We calculated the volume per atom and density of 10 crystals with the hcp structure with revPBE in the unnamed code and list the results below.

```
crystal  volume per atom (Å³)  density (g/cm³)
Mn                      10.88             8.39
Zn                      15.66             6.93
Pd                      15.73            11.24
Ag                      18.50             9.68
Ga                      19.62             5.90
Zr                      23.80             6.37
Cd                      24.12             7.74
Gd                      34.93             7.48
La                      39.31             5.87
Ca                      44.19             1.51
```

Ordered by density, the crystals fall roughly into the reverse order of volume per atom. Compared with Ga, Gd has a higher density (7.48 g/cm³ against 5.90 g/cm³) but a larger volume per atom (34.93 Å³ against 19.62 Å³), contrary to the trend. Although the atoms of Gd take up more room than those of Ga, Gd is the denser crystal. Density is mean atomic mass over volume per atom, and the mean atomic mass of Gd, 157.2 u, exceeds that of Ga, 69.7 u, enough to outweigh the larger volume. No crystal in the table exceeds Ca in volume per atom, at 44.19 Å³, and none falls below Mn, at 10.88 Å³.